Computed maximum shift of a host atom and outward shift of the neighbours of point defects in crystals that contain arsenic

This table lists maximum shift of a host atom and outward shift of the neighbours for 9 point defects in crystals that contain arsenic. All values were calculated with PBE in VASP 6.6.1.

| crystal | crystal structure | defect | max. shift of a host atom (Å) | mean outward shift of neighbours (Å) |
|---|---|---|---|---|
| Ga2AsP | P-4m2 | P-on-As antisite, cell of 32 atoms | 0.1 | -0.068 |
| In4Sb3As | P-43m | Sb-on-As antisite, cell of 32 atoms | 0.1 | 0.143 |
| GaIn2As3 | Imm2 | As-on-Ga antisite, −1% biaxial strain in the (001) plane, cell of 30 atoms | 0.2 | 0.101 |
| CaMg2As2 | P-3m1 | As vacancy, cell of 29 atoms | 0.2 | -0.029 |
| ZrZn4As2P2 | P4/mmm | As-on-Zn antisite, cell of 36 atoms | 0.2 | 0.071 |
| Ga4InAs2P3 | R3m | Ga vacancy (site 3 of 4), cell of 29 atoms | 0.3 | -0.254 |
| AlGa4As4P | R3m | As vacancy (site 1 of 4), cell of 29 atoms | 0.3 | -0.255 |
| Ga3Sb2As | Imm2 | Ga vacancy (next to 1 As and 3 Sb), cell of 29 atoms | 0.4 | -0.324 |
| In5Sb3As2 | R3m | As vacancy (site 2 of 2), cell of 29 atoms | 0.6 | -0.154 |

The outward shift of the neighbours ranges from -0.324 Å for the Ga vacancy in Ga3Sb2As to 0.143 Å for the Sb-on-As antisite in In4Sb3As. The outward shifts of the neighbours mostly run against the maximum shifts of a host atom. A crystal with a larger maximum shift of a host atom usually has a smaller outward shift of the neighbours. The As-on-Ga antisite in GaIn2As3 and the P-on-As antisite in Ga2AsP run against this tendency. The maximum shift of a host atom of the As-on-Ga antisite in GaIn2As3 is larger, at 0.2 Å against 0.1 Å. Yet its outward shift of the neighbours is larger, at 0.101 Å against -0.068 Å. The 5 crystals that contain gallium have a mean outward shift of the neighbours of -0.160 Å. The others have a mean of 0.008 Å.